We consider 8 crystals of space group I4/mmm. Their mean nearest-neighbour distance and formation energy, given in the table, are results of MACE-MPA-0 calculations carried out in MACE 0.3.16.

| crystal | mean nearest-neighbour distance (Å) | formation energy (eV/atom) |
|---|---|---|
| Hf2Zn | 2.91 | −0.18 |
| Ti2Ag | 2.83 | −0.07 |
| NbPd3 | 2.79 | −0.43 |
| Cu3Pd5 | 2.72 | −0.08 |
| CaCo2Ge2 | 2.49 | −0.47 |
| ZnIr2B2 | 2.23 | −0.32 |
| HfTi3N4 | 2.16 | −1.77 |
| LaN2 | 1.69 | −0.93 |

The highest formation energy in the table belongs to Ti2Ag (−0.07 eV/atom), the lowest to HfTi3N4 (−1.77 eV/atom). In most cases, the crystals whose formation energy is higher are also those whose mean nearest-neighbour distance is larger. One exception is Ti2Ag. Its formation energy of −0.07 eV/atom exceeds the −0.18 eV/atom of Hf2Zn, while its mean nearest-neighbour distance, at 2.83 Å, is smaller than that of Hf2Zn, at 2.91 Å.